Calculated mean nearest-neighbour distance and density of states near the Fermi level for films with (001) faces that contain nitrogen

Below are 9 films with (001) faces that contain nitrogen with their mean nearest-neighbour distance and density of states near the Fermi level, all computed at the PBE level using CP2K 2026.2.

```json
[
  {"crystal": "Ti2N(001)", "crystal structure": "I4_1/amd", "film": "11.0 Å", "mean nearest-neighbour distance (Å)": 2.058, "DOS within 0.2 eV of the Fermi level (states/eV per atom)": 0.64},
  {"crystal": "HfTi2N3(001)", "crystal structure": "Immm", "film": "4.6 Å", "mean nearest-neighbour distance (Å)": 2.119, "DOS within 0.2 eV of the Fermi level (states/eV per atom)": 0.52},
  {"crystal": "TaNb2CN2(001)", "crystal structure": "Immm", "film": "14.0 Å", "mean nearest-neighbour distance (Å)": 2.154, "DOS within 0.2 eV of the Fermi level (states/eV per atom)": 0.48},
  {"crystal": "Ti2NbCN2(001)", "crystal structure": "Immm", "film": "4.6 Å", "mean nearest-neighbour distance (Å)": 2.104, "DOS within 0.2 eV of the Fermi level (states/eV per atom)": 0.45},
  {"crystal": "HfN(001)", "crystal structure": "rock salt", "film": "9.0 Å", "mean nearest-neighbour distance (Å)": 2.194, "DOS within 0.2 eV of the Fermi level (states/eV per atom)": 0.44},
  {"crystal": "TiN(001)", "crystal structure": "rock salt", "film": "12.6 Å", "mean nearest-neighbour distance (Å)": 2.078, "DOS within 0.2 eV of the Fermi level (states/eV per atom)": 0.37},
  {"crystal": "Zr2HfCN2(001)", "crystal structure": "Immm", "film": "9.8 Å", "mean nearest-neighbour distance (Å)": 2.226, "DOS within 0.2 eV of the Fermi level (states/eV per atom)": 0.36},
  {"crystal": "Zr3CN2(001)", "crystal structure": "I4/mmm", "film": "6.9 Å", "mean nearest-neighbour distance (Å)": 2.259, "DOS within 0.2 eV of the Fermi level (states/eV per atom)": 0.25},
  {"crystal": "ScN(001)", "crystal structure": "rock salt", "film": "13.4 Å", "mean nearest-neighbour distance (Å)": 2.213, "DOS within 0.2 eV of the Fermi level (states/eV per atom)": 0.01}
]
```

Broadly, a larger mean nearest-neighbour distance goes with a lower density of states near the Fermi level in this set. Compare TaNb2CN2(001) and TiN(001): TaNb2CN2(001) has the larger mean nearest-neighbour distance, 2.154 Å against 2.078 Å, yet its density of states near the Fermi level of 0.48 states/eV per atom is higher than the 0.37 states/eV per atom found for TiN(001). The largest mean nearest-neighbour distance in the table belongs to Zr3CN2(001) (2.259 Å), the smallest to Ti2N(001) (2.058 Å).